This table lists the densities of states near the Fermi level of 11 crystals of three elements, calculated with PBEsol in GPAW 26.7.0. All geometries were relaxed with PBE first, and the values here were calculated on those. Unlike the other columns, the mean atomic mass is simply worked out from each formula.

```
crystal                    DOS within 0.2 eV of the Fermi level (states/eV per atom)  mean atomic mass (u)
SrCoO3 (cubic perovskite)                                                        0.7                 38.91
InCu6Bi (Pmm2)                                                                   0.3                 88.13
Ti4HCl (P2/m)                                                                    1.0                 37.99
Ag4SbAs (P4mm)                                                                   0.4                104.69
Ta2NbSi6 (C222)                                                                  0.4                 69.26
MnNi2Sn (Heusler)                                                                0.7                 72.76
Pd4Si3Ge (R3)                                                                    0.3                 72.82
ZrMoN2 (R-3m)                                                                    0.5                 53.80
Mn3FeSi4 (R3)                                                                    0.8                 41.62
PtIrSi4 (P4/mmm)                                                                 0.2                 83.27
LiNiP (P4/nmm)                                                                   0.7                 32.20
```

On the whole, a higher density of states near the Fermi level goes along with a lower mean atomic mass in this table. Compare Ag4SbAs with Pd4Si3Ge. Although the density of states near the Fermi level of Ag4SbAs is higher (0.4 states/eV per atom against 0.3 states/eV per atom), its mean atomic mass is higher, at 104.69 u against 72.82 u. Ti4HCl comes out on top for density of states near the Fermi level with 1.0 states/eV per atom, while PtIrSi4 sits at the bottom with 0.2 states/eV per atom.